## The bulk modulus and mean nearest-neighbour distance of crystals of space group Cm that contain oxygen

The table below lists the bulk modulus and mean nearest-neighbour distance of 16 crystals of space group Cm that contain oxygen, all calculated at the SevenNet-l3i5 level with SevenNet.

```
crystal       bulk modulus (GPa)  mean nearest-neighbour distance (Å)
Na4SiGeS4O2                 28.9                                 2.15
BaPbSO5                     32.9                                 1.82
ZnCdSn2O6                   56.2                                 2.05
Na4SiGeO6                   58.5                                 1.90
Mg2Zn2Cd2S5O                61.1                                 2.32
La4SeS3O4                   83.3                                 2.33
ZnSnO3                      92.1                                 1.99
Zn2CdNiO4                   95.2                                 2.03
In2SiSnO7                  106.3                                 1.85
CaZn4CdO6                  107.7                                 2.03
Mg4ZnCdO6                  110.9                                 2.01
MgZnCdO3                   111.6                                 2.03
Zn3CuO4                    120.8                                 1.99
Sc3InO6                    142.8                                 2.06
Mg4Zn3O7                   157.6                                 2.13
Zn2Al3GaO8                 184.2                                 1.92
```

The bulk modulus ranges from 28.9 GPa for Na4SiGeS4O2 to 184.2 GPa for Zn2Al3GaO8. As far as these crystals are concerned, the bulk modulus and the mean nearest-neighbour distance seem to vary independently. If one separates the 4 crystals that contain sulfur from the others, the mean bulk modulus is 51.5 GPa in the first group and 112.0 GPa in the second.